**Crystals with the zinc-blende structure compared by lattice parameter a and shear modulus**

For 11 crystals with the zinc-blende structure, the table gives the lattice parameter a and shear modulus as calculated with PBE+D3(BJ) in SIESTA.

```
crystal  a (Å)  shear modulus (GPa)
CdTe     6.551                11.09
MgTe     6.456                11.05
AlSb     6.178                30.19
ZnTe     6.148                22.63
LiBr     5.809                 6.00
GaAs     5.722                39.31
ZnSe     5.708                27.82
AlAs     5.703                39.95
GaP      5.477                54.79
AlP      5.472                47.01
AlN      4.379               118.75
```

The shear modulus and the lattice parameter a mostly move in opposite directions in this table. CdTe and LiBr break the tendency. The shear modulus is higher for CdTe (11.09 GPa, against 6.00 GPa), while the lattice parameter a is larger for CdTe (6.551 Å, against 5.809 Å). Down the group, the lattice parameter a goes up steadily: AlN 4.379 Å, AlP 5.472 Å, AlAs 5.703 Å, AlSb 6.178 Å.